**Maximum gap near the Fermi level and substitution energy for a set of point defects in crystals that contain nitrogen**

PBE calculations in Quantum ESPRESSO 7.5 give the maximum gap near the Fermi level and substitution energy of the 15 point defects in crystals that contain nitrogen listed here.

```
crystal     crystal structure                                                                defect  max. gap near the Fermi level (eV)  substitution energy (eV)
Sc4AlInN6                  C2                                            Si-doped, cell of 48 atoms                               0.256                       6.3
Ga4InN5                   R3m                                            Zn-doped, cell of 30 atoms                               0.720                       2.2
Ge3N4                   I-43d                                            Sb-doped, cell of 28 atoms                               0.805                       3.1
Al3GaIn2N6               P3m1                                            Cd-doped, cell of 48 atoms                               0.919                       3.3
HfGeSn2N4                  Cm                                            Al-doped, cell of 32 atoms                               1.355                      -1.6
AlGaInN3                   Cm                                            Zr-doped, cell of 36 atoms                               1.442                      -2.3
GaN                    Cmc2_1  C-doped, +1.5% biaxial strain in the (11-20) plane, cell of 32 atoms                               1.452                       3.3
Si3Ge3N8                 R-3m                                            Ga-doped, cell of 28 atoms                               1.536                       0.9
Y3SiBrN4                P-43m                                            In-doped, cell of 36 atoms                               1.577                       3.9
Al3InN4                 Pm-3m                                             Y-doped, cell of 32 atoms                               1.715                      -2.9
Si2GeN4                P2_1/m                                             C-doped, cell of 28 atoms                               2.363                       2.9
Mg4Si3SnN8                 C2                                            Al-doped, cell of 32 atoms                               2.655                       1.8
Al2GaN3                    Cm                                            Ge-doped, cell of 36 atoms                               2.844                       2.7
MgSiN2                 Pna2_1                                            Li-doped, cell of 32 atoms                               4.003                       2.3
BN                   wurtzite                                             P-doped, cell of 36 atoms                               4.246                       6.3
```

No clear link between substitution energy and maximum gap near the Fermi level appears in these data.

Each defect is neutral, and its energy counts atoms as exchanged with the pure elements.